This table collects calculated formation energy, refractive index and density for 6 crystals of 5 elements, obtained with r2SCAN+D4 in the unnamed plane-wave code.

| crystal | formation energy (eV/atom) | long-wavelength refractive index | density (g/cm³) |
|---|---|---|---|
| HgH4C3NF2 (P-1) | -0.518 | 1.76 | 4.471 |
| HgH4C3I2N (P-1) | -0.229 | 1.92 | 4.273 |
| Zn2AlAgSO3 (Cm) | -1.602 | 2.18 | 5.248 |
| BaSrCu2S2F2 (P4mm) | -2.326 | 2.24 | 5.334 |
| Zn2AlAgS3O (Cm) | -1.167 | 2.30 | 4.402 |
| AlAgSiTe2Se2 (C2) | -0.443 | 2.71 | 4.967 |

- HgH4C3I2N has the highest formation energy in the table, -0.229 eV/atom, and BaSrCu2S2F2 has the lowest, -2.326 eV/atom.
- The formation energy and the density tend to move in opposite directions: a higher formation energy usually goes with a lower density.
- An exception is AlAgSiTe2Se2, whose formation energy of -0.443 eV/atom is higher than that of Zn2AlAgS3O (-1.167 eV/atom), while its density, 4.967 g/cm³, is higher than that of Zn2AlAgS3O, 4.402 g/cm³.
- Grouping the crystals shows that the 3 which contain sulfur reach a mean formation energy of -1.698 eV/atom, against -0.397 eV/atom for the others.